Sheets that contain sulfur and their calculated layer spacing, effective electron mass, band gap and energy above the bulk

For 11 sheets that contain sulfur, the layer spacing, effective electron mass, band gap and energy above the bulk were computed at the r2SCAN+D3(BJ) level with VASP. The results are collected in the table.

| crystal | form | layer spacing (Å) | electron mass (mₑ) | band gap (eV) | energy above the bulk (J/m²) |
|---|---|---|---|---|---|
| SiS2 | 2 layers | 5.5458 | 0.27 | 2.01 | 0.308 |
| ZrS2 | 3 layers | 5.8527 | 0.54 | 1.42 | 0.353 |
| HfS2 | 2 layers | 5.8984 | 0.46 | 1.59 | 0.345 |
| SnSeS | 5 layers | 6.1034 | 0.35 | 0.50 | 0.313 |
| Hf2Se3S | 3 layers | 6.1613 | 0.39 | 0.88 | 0.344 |
| WMo3S8 | 2 layers | 6.1933 | 0.42 | 1.30 | 0.466 |
| W3MoS8 | 2 layers | 6.2155 | 0.36 | 1.41 | 0.474 |
| Ga4SeS3 | 2 layers | 7.8710 | 0.24 | 2.37 | 0.273 |
| Ga2In2Se3S | 2 layers | 8.2008 | 0.17 | 1.59 | 0.267 |
| In6TeSe2S3 | 2 layers | 8.4754 | 0.20 | 1.55 | 0.259 |
| BiSbS3 | 2 layers | 9.2838 | 0.32 | 1.20 | 0.272 |

Crystals with a larger effective electron mass tend to have a higher energy above the bulk as well. An exception is formed by HfS2 and W3MoS8: the effective electron mass of HfS2 (0.46 mₑ) is larger than that of W3MoS8 (0.36 mₑ), yet its energy above the bulk (0.345 J/m²) is lower than that of W3MoS8 (0.474 J/m²).